Let us work through a set of 8 crystals that contain aluminium. Their density of states near the Fermi level and net spin moment per atom were calculated with VASP at the optB88-vdW level and are listed below.

```
crystal,structure,DOS within 0.2 eV of the Fermi level (states/eV per atom),net moment per atom (μB)
AlFe,CsCl type,1.11,0.340
Mn3AlNi4,Im-3m,0.79,1.606
Mn3AlIr4,Im-3m,0.68,1.494
Al2CoNi,Heusler,0.65,0.150
Mn3AlCo4,Im-3m,0.60,1.510
Mn3AlPt4,Im-3m,0.58,1.626
Al2CoPt,Heusler,0.37,0.261
AlFeCo2,Heusler,0.29,1.234
```

- The density of states near the Fermi level ranges from 0.29 states/eV per atom for AlFeCo2 up to 1.11 states/eV per atom for AlFe.
- If we sort the crystals by net spin moment per atom, the density of states near the Fermi level values come out in no recognisable order.
- Splitting the table helps here. The 4 crystals that contain cobalt average 0.48 states/eV per atom in density of states near the Fermi level, while the rest average 0.79 states/eV per atom.